### Defect formation energy, density of states near the Fermi level and outward shift of the neighbours of sulfur vacancies

The defect formation energy, density of states near the Fermi level and outward shift of the neighbours given here for 6 sulfur vacancies are results of r2SCAN calculations carried out with VASP 6.6.1.

<table>
<tr><th>crystal</th><th>crystal structure</th><th>defect</th><th>defect formation energy (eV)</th><th>DOS within 0.4 eV of the Fermi level (states/eV per atom)</th><th>mean outward shift of neighbours (Å)</th></tr>
<tr><td>V3S4</td><td>P6_3/m</td><td>S vacancy (6-fold site), cell of 27 atoms</td><td>2.79</td><td>0.536</td><td>0.043</td></tr>
<tr><td>NbS</td><td>NiAs type</td><td>S vacancy, cell of 35 atoms</td><td>0.83</td><td>0.601</td><td>0.027</td></tr>
<tr><td>CoS2</td><td>Pa-3</td><td>S vacancy, cell of 23 atoms</td><td>0.95</td><td>0.300</td><td>0.019</td></tr>
<tr><td>TaBiSN2</td><td>P-6m2</td><td>S vacancy (6-fold site), cell of 29 atoms</td><td>1.27</td><td>0.189</td><td>−0.014</td></tr>
<tr><td>Co3Sn2S2</td><td>R-3m</td><td>S vacancy, cell of 27 atoms</td><td>2.38</td><td>0.406</td><td>−0.101</td></tr>
<tr><td>CuS</td><td>P6_3/mmc</td><td>S vacancy (4-fold site), cell of 35 atoms</td><td>2.13</td><td>0.473</td><td>−0.481</td></tr>
</table>

For these crystals, the outward shift of the neighbours shows no clear dependence on the defect formation energy. The S vacancy in V3S4 has the highest defect formation energy of the table, 2.79 eV, and the S vacancy in NbS the lowest, 0.83 eV.

The energies listed are for neutral defects. Atoms are taken as exchanged with the pure elements.